## Electron affinity, ionisation energy and minimum direct gap of films with (11-20) faces

For 8 films with (11-20) faces, we calculated the electron affinity, ionisation energy and minimum direct gap. The calculations used revPBE+D3(BJ) and were carried out in VASP 6.6.1. A separate method, PBEsol, was used to relax the structures first.

| crystal | crystal structure | film | electron affinity (eV) | ionisation energy (eV) | minimum direct gap (eV) |
|---|---|---|---|---|---|
| Ca2BrCl3(11-20) | P-6m2 | 7.1 Å | 1.9 | 6.22 | 4.3 |
| CaLiGaAs2(11-20) | P3m1 | 8.3 Å | 3.3 | 4.02 | 0.7 |
| Li2AlAuAs2(11-20) | R3m | 8.5 Å | 3.3 | 3.95 | 0.9 |
| KHgSb(11-20) | P6_3/mmc | 7.2 Å | 3.4 | 3.73 | 0.3 |
| GaInP2(11-20) | P3m1 | 8.0 Å | 3.6 | 5.34 | 1.9 |
| AlAuTe2(11-20) | R3m | 8.9 Å | 3.8 | 5.19 | 1.5 |
| Al4SbAsP2(11-20) | R3m | 8.0 Å | 4.2 | 5.09 | 1.2 |
| GaInN2(11-20) | P3m1 | 8.4 Å | 4.4 | 5.23 | 0.8 |

Of all the crystals here, GaInN2(11-20) has the largest electron affinity, at 4.4 eV. Ca2BrCl3(11-20) has the smallest, at 1.9 eV. In this table, the minimum direct gap and the electron affinity show no clear relation.